## Computed values of density and mean nearest-neighbour distance for crystals of space group P6_3/m

Listed here are 9 crystals of space group P6_3/m together with their density and mean nearest-neighbour distance, each value having been calculated at the LDA level in SIESTA.

\begin{tabular}{lrr}
\hline
crystal & density (g/cm³) & mean nearest-neighbour distance (Å) \\
\hline
FePb3N3 & 9.542 & 2.098 \\
Ba3FeN3 & 5.814 & 2.170 \\
Ge3N4 & 5.272 & 1.835 \\
Sr3FeN3 & 4.824 & 2.100 \\
SiAs2O7 & 3.886 & 1.710 \\
Ca3FeN3 & 3.493 & 2.028 \\
Si3N4 & 3.230 & 1.727 \\
SiP2O7 & 3.007 & 1.551 \\
SiN2O7 & 2.952 & 1.406 \\
\hline
\end{tabular}

A higher density is usually accompanied by a larger mean nearest-neighbour distance in this table. An exception is FePb3N3 compared with Ba3FeN3. Its density is higher: 9.542 g/cm³ versus 5.814 g/cm³. Its mean nearest-neighbour distance is smaller: 2.098 Å versus 2.170 Å.